### Calculated minimum direct gaps of crystals that contain hafnium

Calculated minimum direct gaps for 6 crystals that contain hafnium. Method: LDA+U. Code: GPAW. Before these runs, all structures were relaxed with PBEsol. The mean atomic mass column comes from the formula, not from the calculations.

```
crystal    structure  mean atomic mass (u)  minimum direct gap (eV)
ZrHfO4         P-4m2                  55.6                     4.27
ZrHfSi2O8       C222                  37.8                     3.43
ZrHfGe2O8       C222                  45.2                     2.94
HfTiO4         P-4m2                  48.4                     2.39
ZrHfTi2O8       C222                  41.1                     2.11
HfGeO4         P-4m2                  52.5                     1.06
```

ZrHfO4 has the largest minimum direct gap in the table, 4.27 eV. HfGeO4 has the smallest, 1.06 eV. In this table, minimum direct gap does not track mean atomic mass in any visible way.